# Calculated gap between filled and empty levels, distance to the site's neighbours and change in volume per atom of nickel-doped crystals that contain oxygen

The gap between filled and empty levels, distance to the site's neighbours and change in volume per atom below were calculated for 13 nickel-doped crystals that contain oxygen with PBEsol, using VASP.

```
crystal     crystal structure                                                                 defect  gap between filled and empty levels (eV)  mean distance to neighbours (Å)  change in volume (%)
CuRhO2                   R-3m                                             Ni-doped, cell of 28 atoms                                     0.000                            1.814                 −0.39
Sr3HfTi2O9              P-3m1                                             Ni-doped, cell of 30 atoms                                     1.220                            1.881                 −2.37
NaCuO                  I4/mmm                                             Ni-doped, cell of 36 atoms                                     0.104                            1.779                 −0.20
NbFeO4                  I-4m2                                             Ni-doped, cell of 36 atoms                                     0.054                            2.017                 −0.86
TiMnO3                    R3c                                             Ni-doped, cell of 40 atoms                                     0.390                            2.068                 −0.80
Ba2ZrHfO6              P4/mmm                                             Ni-doped, cell of 40 atoms                                     0.397                            1.967                 −2.86
MgZnO2                    R3m                                             Ni-doped, cell of 32 atoms                                     0.000                            1.953                 −0.26
BaSrTiSnO6                I-4                                             Ni-doped, cell of 40 atoms                                     0.817                            1.919                 −1.15
NaFeO2               P4_12_12                                             Ni-doped, cell of 32 atoms                                     0.704                            1.847                 −0.51
Co3O4                   Fd-3m                                             Ni-doped, cell of 28 atoms                                     0.000                            1.946                  0.28
LaCuO2                   R-3m                                             Ni-doped, cell of 32 atoms                                     0.000                            1.760                 −0.10
NaRhO2                   R-3m  Ni-doped, +0.75% biaxial strain in the (0001) plane, cell of 28 atoms                                     0.000                            2.090                 −0.11
MgZn3O4                    Pm                                             Ni-doped, cell of 32 atoms                                     0.000                            1.949                 −0.27
```

As change in volume per atom rises, gap between filled and empty levels mostly falls. Against this tendency, the change in volume per atom of Ni-doped NaCuO exceeds that of Ni-doped CuRhO2 (−0.20 % against −0.39 %), while its gap between filled and empty levels is larger: 0.104 eV against 0.000 eV. Ni-doped BaSrTiSnO6 likewise runs against the trend. Its change in volume per atom of −1.15 % is larger than the −2.86 % of Ni-doped Ba2ZrHfO6, while its gap between filled and empty levels of 0.817 eV is larger than the 0.397 eV of Ni-doped Ba2ZrHfO6.